Formation energy, density and mean nearest-neighbour distance of crystals of space group Pmc2_1

The values in the following table are formation energy, density and mean nearest-neighbour distance for 10 crystals of space group Pmc2_1, all computed with PBE in SIESTA 5.4.2.

```
crystal	formation energy (eV/atom)	density (g/cm³)	mean nearest-neighbour distance (Å)
HfTiO4	-3.22	4.28	1.908
GaAlN2	-1.06	4.59	1.922
InAlN2	-0.74	5.33	1.979
HfTiBC	-0.65	9.19	2.040
HfTiB2	-0.80	8.64	2.135
NiIrSi2	-0.57	9.47	2.350
CoAgSi2	-0.08	6.43	2.363
Ti2NiPdSi2	-0.84	6.19	2.439
PdPtSi2	-0.56	9.68	2.459
Pt2SiPb	-0.28	12.62	2.525
```

There is a tendency for density and mean nearest-neighbour distance to go up together, with some exceptions. For HfTiBC and Ti2NiPdSi2 the order is different: HfTiBC has the higher density (9.19 g/cm³ versus 6.19 g/cm³), while its mean nearest-neighbour distance (2.040 Å) is smaller than that of Ti2NiPdSi2 (2.439 Å).